**Calculated gap between filled and empty levels and maximum atomic spin moment of point defects in crystals that contain germanium**

I calculated the gap between filled and empty levels and maximum atomic spin moment of 11 point defects in crystals that contain germanium with PBE+D3(BJ), using VASP, and put the results in the table below. All geometries had been relaxed with PBEsol before I ran these calculations.

| crystal | crystal structure | defect | gap between filled and empty levels (eV) | max. spin moment of an atom (μB) |
|---|---|---|---|---|
| Mg2SiGeO6 | R3 | Ge vacancy, cell of 39 atoms | 0.00 | 0.472 |
| Si2GeSn3N8 | Pm | 6.25% C | 0.41 | 0.368 |
| GeSe2 | Fdd2 | Sb-doped, cell of 36 atoms | 0.12 | 0.182 |
| Si3GeO8 | P-4 | As-doped, cell of 24 atoms | 1.15 | 0.394 |
| Ge3N4 | P31c | N interstitial, cell of 29 atoms | 0.75 | 0.320 |
| GeSn3O8 | C2/m | Sn vacancy (site 2 of 2), cell of 35 atoms | 0.00 | 0.475 |
| Si5GeN8 | Pm | N vacancy (site 2 of 8), cell of 27 atoms | 0.62 | 0.209 |
| CaGeN2 | I-42d | Sb-doped, cell of 32 atoms | 0.00 | 0.122 |
| SiGeO4 | Cmmm | N-doped, cell of 24 atoms | 0.57 | 0.533 |
| Si3Ge3N8 | C2 | Ge vacancy (site 2 of 2), cell of 27 atoms | 0.00 | 0.466 |
| Mg2GeSnO6 | R3 | Sn vacancy, cell of 39 atoms | 0.00 | 0.505 |

In this set, the maximum atomic spin moment and the gap between filled and empty levels don't seem to be connected in any obvious way.